For 9 crystals that contain copper, the density of states near the Fermi level, maximum atomic spin moment, degree of spin polarisation near the Fermi level and Fermi velocity were calculated with r2SCAN, using GPAW, and the results are collected in the table. Structural relaxation was not part of these runs. It had been done before, with PBE.

```
crystal,DOS within 0.2 eV of the Fermi level (states/eV per atom),max. spin moment of an atom (μB),degree of spin polarisation (%),mean Fermi velocity (×10⁵ m/s)
CoCuRePb (F-43m),0.408,1.5,68.5,4.28
Co2CuRu (P-6m2),0.919,1.8,9.4,2.84
AlCoCuIr (F-43m),0.602,1.5,52.9,4.35
MnCoCuPb (F-43m),0.535,3.8,49.2,4.53
MnZnAlCu (P4mm),0.373,3.1,4.5,6.09
MnCd2Cu (P4/mmm),0.381,4.0,31.0,7.47
NiCuIr2 (P-6m2),0.912,1.0,41.3,3.31
CoCu (I4_1/amd),0.700,1.9,62.1,3.63
NiCuPt2 (P-6m2),0.912,1.0,55.4,3.84
```

The density of states near the Fermi level spans from 0.373 states/eV per atom for MnZnAlCu to 0.919 states/eV per atom for Co2CuRu. In most pairs of crystals, the one with the higher density of states near the Fermi level has the lower Fermi velocity.

Compare AlCoCuIr with CoCuRePb: although AlCoCuIr has the higher density of states near the Fermi level, 0.602 states/eV per atom as opposed to 0.408 states/eV per atom, its Fermi velocity (4.35 ×10⁵ m/s) is higher than that of CoCuRePb (4.28 ×10⁵ m/s). A mean density of states near the Fermi level of 0.430 states/eV per atom is found for the 3 crystals that contain manganese, compared with 0.742 states/eV per atom for all others.